**Calculated maximum atomic spin moment and degree of spin polarisation near the Fermi level for crystals of three elements**

The 19 crystals of three elements in the following table were each treated with LDA in Quantum ESPRESSO 7.5, and the table shows the calculated maximum atomic spin moment and degree of spin polarisation near the Fermi level.

| crystal | structure | max. spin moment of an atom (μB) | degree of spin polarisation (%) |
|---|---|---|---|
| Co2IBr3 | P-6m2 | 1.099 | 71.43 |
| MnPdGe | P-62m | 3.143 | 34.81 |
| MnSiSb2 | P3m1 | 3.133 | 44.56 |
| MnCo2Si | Heusler | 2.755 | 63.58 |
| SrRuO3 | cubic perovskite | 0.411 | 8.50 |
| MnFeSe2 | P-4m2 | 1.153 | 31.67 |
| GaInCo4 | P-6m2 | 1.312 | 64.40 |
| FeHSe2 | Pnnm | 0.593 | 9.49 |
| In2CoNi | P4/mmm | 0.469 | 2.80 |
| MnFeCo6 | P4/mmm | 2.143 | 30.63 |
| MnNi2Sb | Heusler | 3.273 | 6.69 |
| ZnNiPd2 | Pmm2 | 0.294 | 31.29 |
| MnGaSn | P4/nmm | 1.645 | 58.93 |
| CdNiPd2 | Pmm2 | 0.304 | 35.97 |
| Li2CuO2 | Immm | 0.502 | 4.93 |
| La2ScV | Pmm2 | 1.813 | 6.45 |
| Cr2TeSe | P4mm | 0.238 | 32.44 |
| Fe3RhN | Pm-3m | 1.841 | 4.07 |
| ScTiO3 | R3c | 0.148 | 4.42 |

Knowing the degree of spin polarisation near the Fermi level of a crystal in this table tells us little about its maximum atomic spin moment. Of the crystals in the table, 7 contain manganese. Their mean maximum atomic spin moment is 2.464 μB, whereas that of the rest is 0.752 μB. The largest maximum atomic spin moment here is that of MnNi2Sb, 3.273 μB, and the smallest is found for ScTiO3, 0.148 μB.